### Calculated formation energy, longitudinal speed of sound, transverse speed of sound and volume per atom of crystals of four elements

For 12 crystals of four elements we calculated the formation energy, longitudinal speed of sound, transverse speed of sound and volume per atom with PET-MAD-S 1.6+D3(BJ), running UPET, and the results are summarised below.

| crystal | structure | formation energy (eV/atom) | longitudinal speed of sound (km/s) | transverse speed of sound (km/s) | volume per atom (Å³) |
|---|---|---|---|---|---|
| YScInN3 | Imm2 | -1.44 | 7.27 | 4.20 | 12.750 |
| HfTi2Si3C6 | Cm | -0.20 | 7.80 | 4.15 | 12.000 |
| YGa4InN6 | Cm | -0.79 | 6.63 | 3.51 | 12.785 |
| Ga4SbAsP2 | I-4 | -0.39 | 5.01 | 2.92 | 22.426 |
| Zr3HfSn4S16 | P2/m | -1.21 | 4.35 | 2.52 | 23.231 |
| Cd2SiGeAs4 | I-4 | -0.17 | 4.46 | 2.42 | 24.211 |
| ZnCdGeS4 | Imma | -0.61 | 5.04 | 2.39 | 19.873 |
| AlGa3Bi2As2 | Cm | -0.19 | 3.96 | 2.30 | 26.704 |
| InAgTeSe | I2_12_12_1 | -0.41 | 3.26 | 1.46 | 30.266 |
| Mg2Cd3HgTe6 | C2 | -0.66 | 3.15 | 1.44 | 34.051 |
| K4Ag2BiAs | Amm2 | -0.46 | 2.73 | 1.39 | 31.603 |
| AlAgHg2Te4 | I-42m | -0.29 | 3.05 | 1.38 | 32.468 |

The transverse speed of sound generally follows the longitudinal speed of sound: where one is higher, the other is usually higher. The tendency does not hold for ZnCdGeS4 against Zr3HfSn4S16: the longitudinal speed of sound is higher for ZnCdGeS4 (5.04 km/s against 4.35 km/s), whereas its transverse speed of sound is lower (2.39 km/s against 2.52 km/s).